Calculated density and shear modulus of crystals that contain yttrium

VASP 6.6.1 calculations at the PBE level gave the density and shear modulus of 12 crystals that contain yttrium shown in the table.

| crystal | structure | density (g/cm³) | shear modulus (GPa) |
|---|---|---|---|
| YAl4N5 | I4/m | 4.457 | 119.54 |
| YAl3N4 | Cmmm | 4.626 | 136.72 |
| YSc2N3 | Immm | 4.837 | 136.48 |
| Y2ScAlO6 | R-3 | 4.931 | 77.22 |
| YScN2 | P4/mmm | 5.076 | 132.59 |
| Y2ScAlN4 | R-3m | 5.138 | 102.83 |
| LaY2ScO6 | R3 | 5.251 | 55.51 |
| LaYScAlO6 | R3 | 5.458 | 82.98 |
| YSc2InN4 | P4mm | 5.663 | 110.66 |
| YGaN2 | P4/mmm | 6.019 | 98.63 |
| YIn3 | Cu3Au type | 7.144 | 25.18 |
| LuYTa2O8 | P2 | 8.366 | 45.08 |

Crystals with a higher shear modulus mostly have a lower density. YSc2InN4 has a higher shear modulus than Y2ScAlO6 (110.66 GPa against 77.22 GPa), but its density is higher (5.663 g/cm³ against 4.931 g/cm³). LuYTa2O8 has the highest density (8.366 g/cm³) and YAl4N5 the lowest (4.457 g/cm³).

With PBE, volumes tend to come out slightly too large, so the calculated densities are slightly too low.